The table below gives the effective electron mass and band gap of 7 crystals of space group Pm, all calculated with PBE in CP2K. These calculations start from structures relaxed earlier with r2SCAN.

| crystal | electron mass (mₑ) | band gap (eV) |
|---|---|---|
| TaNb2AsO10 | 1.007 | 1.33 |
| Mg3Zn5Te8 | 0.120 | 1.48 |
| TaNb2VO10 | 1.732 | 1.74 |
| Mg3Zn2Cd3Te8 | 0.100 | 1.11 |
| Mg3Zn5Se8 | 0.134 | 1.69 |
| Mg3Zn5S8 | 0.208 | 2.53 |
| Si5SnC6 | 0.282 | 0.92 |

The effective electron mass and the band gap seem to vary quite independently of each other in these crystals. Down the group, the band gap drops step by step: Mg3Zn5S8 2.53 eV, Mg3Zn5Se8 1.69 eV, Mg3Zn5Te8 1.48 eV.

The calculations don't establish that all of these crystals can be made. Some are purely hypothetical.